Calculations with r2SCAN in VASP give the mean nearest-neighbour distance, formation energy and density of the 7 crystals that contain gallium listed in the table below. The mean atomic mass needs no calculation of this kind, since the formula determines it.

```
crystal           mean nearest-neighbour distance (Å)  formation energy (eV/atom)  mean atomic mass (u)  density (g/cm³)
GaInCu2O4 (C2/m)                                1.902                     −1.4166                 46.95            6.312
AlGaAsN (R3m)                                   2.058                     −0.3670                 46.41            4.647
Al2GaAs3 (P3m1)                                 2.456                     −0.5719                 58.08            4.221
GaIn3P4 (Cm)                                    2.458                     −0.3882                 67.26            4.601
GaTlS2 (I222)                                   2.561                     −0.4205                 84.56            5.815
AlGaTe3 (C2/m)                                  2.663                     −0.3605                 95.90            5.465
Ga2SbAs (P-6m2)                                 2.693                      0.0341                 84.03            6.459
```

A higher formation energy mostly goes together with a larger mean nearest-neighbour distance in this table, although some crystals depart from this. AlGaAsN is an exception: its formation energy is higher than that of GaTlS2 (−0.3670 eV/atom against −0.4205 eV/atom), yet its mean nearest-neighbour distance is smaller, 2.058 Å against 2.561 Å. The formation energy spans a range from −1.4166 eV/atom for GaInCu2O4 up to 0.0341 eV/atom for Ga2SbAs. Compare AlGaAsN and AlGaTe3, whose formation energy values, −0.3670 eV/atom and −0.3605 eV/atom, nearly coincide. The mean nearest-neighbour distance is 2.058 Å for AlGaAsN and 2.663 Å for AlGaTe3, a clear difference.